### Calculated Fermi velocities for crystals of three elements

For 11 crystals of three elements, the Fermi velocities given here were computed with PBEsol+D3(BJ), using GPAW 26.7.0. Structural relaxation was done separately, with PBE, prior to the calculations reported here. The mean atomic mass needs no calculation of this kind, since it is fixed by the formula of each crystal.

| crystal | mean Fermi velocity (×10⁵ m/s) | mean atomic mass (u) |
|---|---|---|
| CaLi2Si (P4/mmm) | 3.7 | 20.51 |
| ZnCdSe2 (R-3m) | 4.1 | 83.93 |
| InAuP2 (P-4m2) | 6.3 | 93.43 |
| CdAg2Sn (P3m1) | 8.8 | 111.72 |
| In2TeS (R-3m) | 6.9 | 97.32 |
| AgAuBi2 (Immm) | 7.5 | 180.70 |
| Zn2AgAu (Heusler) | 14.3 | 108.90 |
| Cd2AgAu (Heusler) | 14.5 | 132.41 |
| InAgBi2 (Immm) | 8.6 | 160.16 |
| GaBBi2 (P3m1) | 4.3 | 124.62 |
| Si2GeC (P3m1) | 5.1 | 35.20 |

No crystal here exceeds Cd2AgAu in Fermi velocity, and none falls below CaLi2Si, whose value of 3.7 ×10⁵ m/s compares with 14.5 ×10⁵ m/s for Cd2AgAu. The mean atomic mass and the Fermi velocity move largely in step, and a higher Fermi velocity is found mostly among the crystals whose mean atomic mass is higher. Not every pair follows it, however. For AgAuBi2 the mean atomic mass is 180.70 u and for Zn2AgAu it is 108.90 u, so AgAuBi2 has the higher mean atomic mass, but its Fermi velocity of 7.5 ×10⁵ m/s is lower than the 14.3 ×10⁵ m/s found for Zn2AgAu. GaBBi2 and In2TeS likewise run against the tendency, since GaBBi2 combines the higher mean atomic mass of the two, 124.62 u versus 97.32 u, with a Fermi velocity of 4.3 ×10⁵ m/s that is lower than the 6.9 ×10⁵ m/s found for In2TeS. Averaged over the 5 crystals that contain silver, the Fermi velocity is 10.7 ×10⁵ m/s, against 5.1 ×10⁵ m/s for the rest.